Below are density of states near the Fermi level and mean nearest-neighbour distance for 8 single layers. Every value is a calculated result. The calculations used rev-vdW-DF2 and were run in CP2K.

```
crystal    DOS within 0.2 eV of the Fermi level (states/eV per atom)  mean nearest-neighbour distance (Å)
InGeBiTe4                                                      0.316                                2.991
Nb2PdTe6                                                       0.285                                2.754
TiSnPTe2                                                       0.479                                2.731
VMo3Te7Se                                                      0.382                                2.723
HfTiPTe2                                                       0.421                                2.662
HfSnTeS3                                                       0.176                                2.581
NbWS4                                                          0.463                                2.427
AgC12                                                          0.075                                1.574
```

The density of states near the Fermi level does not follow the mean nearest-neighbour distance in any clear way here.